Computed surface energy and mean nearest-neighbour distance of selected films with (100) faces

The table below gives the surface energy and mean nearest-neighbour distance of 12 films with (100) faces. All values were calculated with SevenNet-l3i5+D3(BJ) in SevenNet 0.13.0.

| crystal | crystal structure | film | surface energy (J/m²) | mean nearest-neighbour distance (Å) |
|---|---|---|---|---|
| ZrHfO4(100) | P2_1 | 10.1 Å | 1.86 | 2.05 |
| SiO2(100) | rutile | 18.9 Å | 1.55 | 1.76 |
| ZrO2(100) | Pca2_1 | 8.0 Å | 1.45 | 2.03 |
| YSc2In3N6(100) | C2/m | 7.0 Å | 1.35 | 2.27 |
| LiBeP(100) | P4/nmm | 3.6 Å | 1.02 | 2.21 |
| ZrTiO4(100) | I-4m2 | 5.8 Å | 0.94 | 1.91 |
| Bi2SeO2(100) | I4/mmm | 7.7 Å | 0.80 | 2.34 |
| Cs2NbCuSe4(100) | Fddd | 7.2 Å | 0.78 | 2.69 |
| Ca2As(100) | I4/mmm | 6.9 Å | 0.64 | 2.98 |
| Na3Ag2Cl5(100) | C2/m | 11.5 Å | 0.59 | 2.61 |
| RbAuO2(100) | Cmcm | 9.4 Å | 0.31 | 2.22 |
| Cd3Br4F2(100) | I4/mmm | 4.1 Å | 0.25 | 2.41 |

The largest mean nearest-neighbour distance in the table belongs to Ca2As(100), at 2.98 Å. The smallest belongs to SiO2(100), at 1.76 Å. On the whole, a larger mean nearest-neighbour distance goes together with a lower surface energy in this table.

Compare Cs2NbCuSe4(100) with RbAuO2(100). The mean nearest-neighbour distance of Cs2NbCuSe4(100) is larger (2.69 Å against 2.22 Å), while its surface energy is higher (0.78 J/m² against 0.31 J/m²), contrary to the tendency. Two crystals of nearly equal mean nearest-neighbour distance, LiBeP(100) at 2.21 Å and RbAuO2(100) at 2.22 Å, have a clearly different surface energy, namely 1.02 J/m² and 0.31 J/m².